### Calculated band gap and ionisation energy for films that contain lead

This entry holds the band gap and ionisation energy of 15 films that contain lead, as calculated with r2SCAN in VASP.

```
crystal,crystal structure,film,band gap (eV),ionisation energy (eV)
LiGaPb2O6(10-10),P-31m,18.7 Å,0.35,6.6
Pb4Te3S(100),C2/m,7.3 Å,0.35,5.2
Pb2TeS(11-20),R-3m,10.9 Å,0.44,4.6
PbO2(010),Pbcn,11.9 Å,0.46,7.6
PbSbS2Br(100),C2/m,6.8 Å,0.57,5.4
SnPb4Te2S3(010),I4mm,12.5 Å,0.64,3.9
Pb4TeSeS2(100),C2/m,21.1 Å,0.92,5.2
PbSnS2(010),Amm2,6.2 Å,0.98,4.9
SnPbTeS(100),Pmmn,4.4 Å,1.02,4.5
CdPbSeS(11-20),P3m1,4.1 Å,1.11,5.4
SnPbTeSe(100),P4/nmm,4.4 Å,1.33,4.8
PbSe(001),rock salt,6.2 Å,1.68,4.6
ZnPbO2(010),P2_1/m,5.5 Å,2.88,5.3
PbSbAsO6(11-20),P312,5.2 Å,3.52,6.9
PbCl2(010),Pnma,9.0 Å,4.02,7.4
```

For the 8 entries that contain sulfur, the mean band gap is 0.75 eV. The remaining entries give 2.03 eV. Knowing the band gap of a crystal here says little about its ionisation energy.